## Calculated work function and density of states near the Fermi level of films that contain tungsten

This section reports the work function and density of states near the Fermi level of 7 films that contain tungsten. The values were calculated with VASP 6.6.1, using PBE. Prior to these calculations, the structures had been relaxed using LDA.

| crystal | crystal structure | film | work function (eV) | DOS within 0.2 eV of the Fermi level (states/eV per atom) |
|---|---|---|---|---|
| WO2(100) | rutile | 12.3 Å | 5.910 | 0.3 |
| AlCoW(0001) | P3_112 | 8.5 Å | 4.546 | 0.7 |
| WN(11-20) | WC type | 7.1 Å | 4.484 | 0.6 |
| WMoSi4(110) | P4/mmm | 9.0 Å | 4.273 | 0.4 |
| Ta5W7Mo2(100) | – | 11 Å, Mo at the surface | 4.079 | 1.2 |
| TaW(100) | – | 11 Å, Ta at the surface | 4.054 | 1.1 |
| Ta5Nb2W7(100) | – | 11 Å, Nb at the surface | 3.951 | 1.1 |

When the crystals are compared in pairs, the one with the larger work function usually has the lower density of states near the Fermi level. Compare AlCoW(0001) and WMoSi4(110): the work function is larger for AlCoW(0001) (4.546 eV against 4.273 eV), whereas the density of states near the Fermi level of AlCoW(0001) is higher (0.7 states/eV per atom against 0.4 states/eV per atom). This does not follow the tendency. A mean work function of 4.028 eV is obtained for the 3 crystals that contain tantalum, compared with 4.803 eV for the others.